This entry covers 10 crystals of space group R-3 that contain oxygen. Their effective electron mass, density and volume per atom were calculated with PBE, using Quantum ESPRESSO 7.5.

```json
[
  {"crystal": "AlGaO3", "electron mass (mₑ)": 0.3, "density (g/cm³)": 5.099, "volume per atom (Å³)": 9.425},
  {"crystal": "Li2MgC2O6", "electron mass (mₑ)": 1.5, "density (g/cm³)": 2.451, "volume per atom (Å³)": 9.742},
  {"crystal": "Li2NbAsO6", "electron mass (mₑ)": 0.7, "density (g/cm³)": 4.648, "volume per atom (Å³)": 9.922},
  {"crystal": "Li2NbSbO6", "electron mass (mₑ)": 0.7, "density (g/cm³)": 4.981, "volume per atom (Å³)": 10.819},
  {"crystal": "LiTaO3", "electron mass (mₑ)": 2.9, "density (g/cm³)": 6.795, "volume per atom (Å³)": 11.529},
  {"crystal": "LiSbO3", "electron mass (mₑ)": 0.4, "density (g/cm³)": 4.922, "volume per atom (Å³)": 11.923},
  {"crystal": "Li2HgSi2O6", "electron mass (mₑ)": 0.4, "density (g/cm³)": 4.130, "volume per atom (Å³)": 13.400},
  {"crystal": "Na2Ca6BiSbO12", "electron mass (mₑ)": 0.6, "density (g/cm³)": 4.389, "volume per atom (Å³)": 13.914},
  {"crystal": "Na6CuAgO4", "electron mass (mₑ)": 0.8, "density (g/cm³)": 3.246, "volume per atom (Å³)": 15.917},
  {"crystal": "KSbO3", "electron mass (mₑ)": 0.5, "density (g/cm³)": 4.299, "volume per atom (Å³)": 16.133}
]
```

No clear link between density and effective electron mass appears here. Of all entries, LiTaO3 shows the largest effective electron mass (2.9 mₑ). The smallest effective electron mass belongs to AlGaO3 (0.3 mₑ).